# Computed formation energy, mean nearest-neighbour distance and density for crystals that contain oxygen

Calculations with SevenNet-l3i5, carried out in SevenNet 0.13.0, provide the formation energy, mean nearest-neighbour distance and density of the 9 crystals that contain oxygen listed below. Unlike the other columns, the mean atomic mass derives from the chemical formula alone.

```
crystal	formation energy (eV/atom)	mean atomic mass (u)	mean nearest-neighbour distance (Å)	density (g/cm³)
NaLiAl2O4 (C2/m)	-2.610	18.49	2.0046	3.37
LiNbO3 (R-3c)	-2.448	29.57	2.0051	4.40
Li2TaNbO6 (P4/mmm)	-2.441	38.37	2.1463	5.08
Zr3SiO8 (Amm2)	-2.948	35.81	1.9421	5.23
ZrSnO3 (cubic perovskite)	-2.262	51.59	2.2725	5.79
Ba3In2O6 (I4/mmm)	-2.145	67.06	2.2835	6.14
Hf2TiSiO8 (I-4m2)	-3.194	46.74	1.7926	6.67
La2AlGaO6 (I4/m)	-2.987	47.05	2.0434	6.73
Zn2HgO3 (Cm)	-0.952	63.22	2.0338	7.36
```

As a rule, though not without exceptions, the crystals with the larger mean nearest-neighbour distance are also those with the higher formation energy. The tendency is not followed by Li2TaNbO6 and Zn2HgO3. Here Li2TaNbO6 has the larger mean nearest-neighbour distance, 2.1463 Å compared with 2.0338 Å, while its formation energy of -2.441 eV/atom is lower than the value of -0.952 eV/atom for Zn2HgO3. The comparison of La2AlGaO6 with NaLiAl2O4 also runs counter to the tendency, since La2AlGaO6 has a larger mean nearest-neighbour distance than NaLiAl2O4, 2.0434 Å against 2.0046 Å, but its formation energy of -2.987 eV/atom is lower than the -2.610 eV/atom found for NaLiAl2O4. Despite closely similar values of mean nearest-neighbour distance (2.0434 Å for La2AlGaO6, 2.0338 Å for Zn2HgO3), the formation energy is -2.987 eV/atom for La2AlGaO6 and -0.952 eV/atom for Zn2HgO3.